### A comparison of effective electron mass and minimum direct gap across crystals of space group F-43m

The table below lists the effective electron mass and minimum direct gap of 9 crystals of space group F-43m, all calculated with LDA in GPAW. Before these calculations, the structures were relaxed using a different method, PBE.

| crystal | electron mass (mₑ) | minimum direct gap (eV) |
|---|---|---|
| Mg4SiSnO8 | 0.3 | 2.932 |
| KLaMgWO6 | 1.1 | 2.527 |
| KLaMgTeO6 | 0.4 | 2.075 |
| RbLaMgMoO6 | 1.0 | 1.935 |
| KLaMgMoO6 | 1.0 | 1.905 |
| NaLaMgMoO6 | 1.0 | 1.848 |
| LaMgTlMoO6 | 0.9 | 1.643 |
| ZnIn4CdO8 | 0.2 | 0.904 |
| WSBr | 0.7 | 0.788 |

For these crystals, the minimum direct gap and the effective electron mass seem to vary independently of each other.